We calculate the transverse speed of sound and Young's modulus of 9 crystals of space group P1 with MACE-MPA-0, running MACE, and collect the results in this table. The mean atomic mass column needs only the formula of each crystal, not a calculation.

```
crystal         transverse speed of sound (km/s)  Young's modulus (GPa)  mean atomic mass (u)
Zn4SiGe3N8                                  4.18                  246.7                 38.72
Rb8SiGeO8                                   1.33                   19.4                 50.69
Li2HgSiTeSe3                                1.59                   31.3                 75.88
Ru2Os2GeSn3                                 2.46                  196.5                126.42
Si2As3PO14                                  4.24                  183.6                 26.79
Na7LiB4O10                                  2.76                   48.4                 16.87
MgHf2CdFe4Re4                               2.27                  178.1                121.83
ZnCd3Si2Ge2O12                              3.94                  264.2                 39.80
Li2Sc2SiGe3O12                              3.43                  113.2                 27.09
```

Rb8SiGeO8 shows the lowest transverse speed of sound (1.33 km/s), while Si2As3PO14 shows the highest (4.24 km/s). The data show a tendency for the transverse speed of sound to follow the Young's modulus, so crystals with a higher Young's modulus mostly show a higher transverse speed of sound. Ru2Os2GeSn3 breaks the pattern relative to Li2Sc2SiGe3O12. Its Young's modulus is higher (196.5 GPa against 113.2 GPa), while its transverse speed of sound is lower (2.46 km/s against 3.43 km/s). The Young's modulus of MgHf2CdFe4Re4 (178.1 GPa) is higher than that of Na7LiB4O10 (48.4 GPa), and still the transverse speed of sound of MgHf2CdFe4Re4, 2.27 km/s, is lower than the 2.76 km/s of Na7LiB4O10. This pair also runs against the tendency.